Using GPAW 26.7.0 at the PBE level, the lattice parameter a and lattice parameter b were computed for 9 crystals of space group Pmmm that contain boron, and the table below reports them.

| crystal | a (Å) | b (Å) |
|---|---|---|
| InGeB4 | 3.1001 | 4.00 |
| ZrAlB4 | 3.1098 | 3.42 |
| ScNbB4 | 3.1009 | 3.40 |
| ScTaB4 | 3.0965 | 3.39 |
| TaAlB4 | 3.0355 | 3.32 |
| NbAlB4 | 3.0431 | 3.30 |
| ScVB4 | 3.0505 | 3.28 |
| VAlB4 | 2.9833 | 3.14 |
| VMnB4 | 2.9994 | 3.00 |

For most pairs of crystals in the table, the one whose lattice parameter b is larger also has the larger lattice parameter a. A counterexample appears with TaAlB4 and ScVB4: with 3.32 Å against 3.28 Å, TaAlB4 has the larger lattice parameter b, and still its lattice parameter a is smaller, at 3.0355 Å compared with 3.0505 Å. Looking at the lattice parameter a column, ZrAlB4 stands at the top with 3.1098 Å, whereas VAlB4, at 2.9833 Å, has the smallest lattice parameter a of the table.